### Table of minimum direct gap, density and lattice parameter a: crystals of space group P3m1 that contain sulfur

Calculated values of minimum direct gap, density and lattice parameter a follow for 8 crystals of space group P3m1 that contain sulfur. Method: LDA. Program: SIESTA. Mean atomic mass is taken from the formula rather than calculated.

| crystal | minimum direct gap (eV) | density (g/cm³) | a (Å) | mean atomic mass (u) |
|---|---|---|---|---|
| W4Se5S3 | 1.2 | 9.17 | 3.215 | 102.2 |
| BeHgS2 | 0.7 | 6.25 | 3.623 | 68.4 |
| Al4TeSe2S | 1.3 | 3.58 | 3.758 | 53.2 |
| MgZn2S3 | 2.4 | 3.46 | 3.838 | 41.9 |
| MgZnSeS | 1.8 | 3.75 | 3.960 | 50.2 |
| Mg2Zn4Se5S | 1.6 | 4.45 | 4.000 | 61.4 |
| Mg6SeS5 | 2.7 | 2.32 | 4.027 | 32.1 |
| HgPbS2 | 1.2 | 6.73 | 4.168 | 118.0 |

Of the crystals listed, W4Se5S3 has the highest density (9.17 g/cm³). The lowest belongs to Mg6SeS5 (2.32 g/cm³). The tendency is for the density to be higher in crystals whose mean atomic mass is higher. Al4TeSe2S goes against this. Its mean atomic mass is higher than that of MgZnSeS (53.2 u against 50.2 u), yet its density is lower (3.58 g/cm³ against 3.75 g/cm³). Why is Al4TeSe2S less dense than MgZnSeS when its atoms are heavier? They take up more room, at 24.70 Å³ per atom against 22.25 Å³. Density is mean atomic mass over volume per atom, and here the volume wins. Taking the 4 crystals that contain magnesium, the density averages 3.50 g/cm³, against 6.43 g/cm³ for the remainder.